For 9 boron-doped crystals, we calculated the change in volume per atom, density of states near the Fermi level, distance to the site's neighbours and substitution energy with r2SCAN, running the unnamed code. Here is what came out.

```
crystal,crystal structure,defect,change in volume (%),DOS within 0.4 eV of the Fermi level (states/eV per atom),mean distance to neighbours (Å),substitution energy (eV)
Hf5C2N3,R-3m,"B-doped, cell of 30 atoms",0.807,0.22,2.3100,1.1
NbMo2CN2,P3m1,"B-doped, cell of 24 atoms",0.676,0.25,2.2293,0.1
TaNbN2,P-6,"B-doped, cell of 36 atoms",0.848,0.12,2.1742,2.8
Ti3WC2,Ima2,"B-doped, cell of 24 atoms",1.007,0.61,2.1642,0.7
ZrTi4N5,R-3m,"B-doped, cell of 40 atoms",0.847,0.38,2.1478,2.5
Ti6CN5,C2/m,"B-doped, cell of 24 atoms",1.438,0.35,2.1439,2.7
Mo2C,P-31m,"B-doped, cell of 27 atoms",0.592,0.60,2.1371,0.2
Si7C,C2/m,"B-doped, cell of 32 atoms",0.650,0.10,2.0818,-0.7
TaSi5C6,P3m1,"B-doped, cell of 48 atoms",0.958,0.18,1.9302,2.0
```

None of the other crystals reaches the change in volume per atom of B-doped Ti6CN5, which is 1.438 %, and none goes below that of B-doped Mo2C, which is 0.592 %. Where the substitution energy is higher, the change in volume per atom is usually larger too.

B-doped ZrTi4N5 and B-doped Ti3WC2 go against this. The substitution energy of B-doped ZrTi4N5 is higher (2.5 eV versus 0.7 eV), but its change in volume per atom, 0.847 %, is smaller than the 1.007 % of B-doped Ti3WC2. The 3 crystals that contain titanium have a mean change in volume per atom of 1.097 %, compared with 0.755 % for the rest.

Defects are taken as neutral throughout, and atoms are exchanged with the pure elements when computing their energies.